For 9 crystals that contain zirconium, we calculated mean nearest-neighbour distance, minimum optical phonon frequency, formation energy and maximum zone-centre phonon frequency without LO shift with PET-OMAD-S as implemented in UPET, and the results are collected below.

| crystal | structure | mean nearest-neighbour distance (Å) | min. optical phonon at Γ (cm⁻¹) | formation energy (eV/atom) | max. phonon at Γ, no LO shift (cm⁻¹) |
|---|---|---|---|---|---|
| Zr5SiN8 | R-3m | 2.04 | -124.39 | -1.423 | 802.9 |
| ZrTi2TaSi4 | Cmmm | 2.62 | 61.15 | -0.530 | 377.9 |
| Zr4AlIn | P-6m2 | 2.87 | 76.48 | -0.326 | 275.8 |
| Zr2Hf3N5 | R-3m | 2.24 | 83.32 | -1.962 | 565.6 |
| ZrHfSi4N8 | Pm | 1.78 | 87.48 | -1.196 | 1003.7 |
| ZrHf4N5 | Immm | 2.24 | 107.57 | -1.947 | 567.8 |
| Zr2Cu | I4/mmm | 2.82 | 123.64 | -0.136 | 200.0 |
| ZrMoN2 | R-3m | 2.20 | 161.82 | -1.132 | 559.0 |
| ZrNbC2 | R-3m | 2.26 | 169.34 | -0.834 | 666.7 |

The minimum optical phonon frequency and the formation energy appear to vary independently across this table. Among the crystals that contain silicon, 3 in number, the mean minimum optical phonon frequency is 8.08 cm⁻¹. For the other crystals it is 120.36 cm⁻¹. The minimum optical phonon frequency runs from -124.39 cm⁻¹ for Zr5SiN8 up to 169.34 cm⁻¹ for ZrNbC2. A quick reading tip for the table: negative entries are imaginary frequencies, and any imaginary frequency tells us this form of the structure is not stable.